### Calculated volume per atom and formation energy for crystals of three elements

This entry holds the volume per atom and formation energy of 13 crystals of three elements, as calculated with RPBE in SIESTA. The mean atomic mass needs no calculation, since it follows from the formula of each crystal.

```
crystal,structure,volume per atom (Å³),mean atomic mass (u),formation energy (eV/atom)
InNiCu,P3m1,15.5,79,0.103
Cu9Ag3Sn4,Pm,16.6,86,0.061
In7Au4Bi,Amm2,26.6,150,-0.154
BaGa4Cu3,P4/mmm,20.3,76,-0.174
NaAuHg,P-6m2,22.8,140,-0.326
Hg4TeSe3,P-43m,32.3,146,-0.388
BaCu2As2,C2/m,22.1,83,-0.539
NiAs2O6,P-31m,10.6,34,-0.846
ZnCdO2,P4/mmm,12.3,52,-1.183
Zr3HfN4,P-3m1,12.3,64,-1.724
BaMoO3,cubic perovskite,13.7,56,-2.416
TaVO5,Pmn2_1,13.6,45,-2.539
ZrHfO4,P-4m2,11.8,56,-3.315
```

There is a tendency for mean atomic mass and formation energy to go up together, with some exceptions. Compare Hg4TeSe3 and InNiCu: mean atomic mass 146 u and 79 u, formation energy -0.388 eV/atom and 0.103 eV/atom. Here the crystal with the higher mean atomic mass has the lower formation energy, against the trend.